For 15 crystals that contain oxygen, the table gives band gaps as calculated with PBE0 in VASP 6.6.1. The crystal structures were relaxed beforehand with another method, PBEsol. The mean atomic mass needs no calculation of the crystal, since the formula fixes it.

```json
[
  {"crystal": "ScGaO3", "structure": "R3c", "mean atomic mass (u)": 33, "band gap (eV)": 6.4},
  {"crystal": "ScInSi2O7", "structure": "C2", "mean atomic mass (u)": 30, "band gap (eV)": 6.2},
  {"crystal": "Ta2Te2O9", "structure": "Fdd2", "mean atomic mass (u)": 59, "band gap (eV)": 4.8},
  {"crystal": "TiO2", "structure": "P3_221", "mean atomic mass (u)": 27, "band gap (eV)": 5.8},
  {"crystal": "Na3Ag3I2O2", "structure": "P-4m2", "mean atomic mass (u)": 68, "band gap (eV)": 2.4},
  {"crystal": "Mg2HfTiO6", "structure": "P4mm", "mean atomic mass (u)": 37, "band gap (eV)": 4.9},
  {"crystal": "Sr2ScTaO6", "structure": "C2/c", "mean atomic mass (u)": 50, "band gap (eV)": 5.8},
  {"crystal": "ZnCdO2", "structure": "P3m1", "mean atomic mass (u)": 52, "band gap (eV)": 1.9},
  {"crystal": "TiO2", "structure": "P2_1/c", "mean atomic mass (u)": 27, "band gap (eV)": 4.5},
  {"crystal": "YAlO3", "structure": "P3m1", "mean atomic mass (u)": 33, "band gap (eV)": 5.3},
  {"crystal": "MgZn3Cd2O6", "structure": "Cm", "mean atomic mass (u)": 45, "band gap (eV)": 2.7},
  {"crystal": "Mg2SnO4", "structure": "spinel", "mean atomic mass (u)": 33, "band gap (eV)": 4.4},
  {"crystal": "AlPO4", "structure": "I-4", "mean atomic mass (u)": 20, "band gap (eV)": 8.3},
  {"crystal": "SiO2", "structure": "P4_12_12", "mean atomic mass (u)": 20, "band gap (eV)": 8.2},
  {"crystal": "ZrSnPb2O6", "structure": "P4mm", "mean atomic mass (u)": 72, "band gap (eV)": 4.2}
]
```

With 8.3 eV, AlPO4 has the largest band gap in the table, while ZnCdO2 has the smallest, 1.9 eV. A tendency is clear: where the band gap is larger, the mean atomic mass is mostly lower. Against the trend, the mean atomic mass of Sr2ScTaO6 (50 u) is higher than that of TiO2 (P2_1/c) (27 u), even though the band gap of Sr2ScTaO6 is larger, 5.8 eV against 4.5 eV.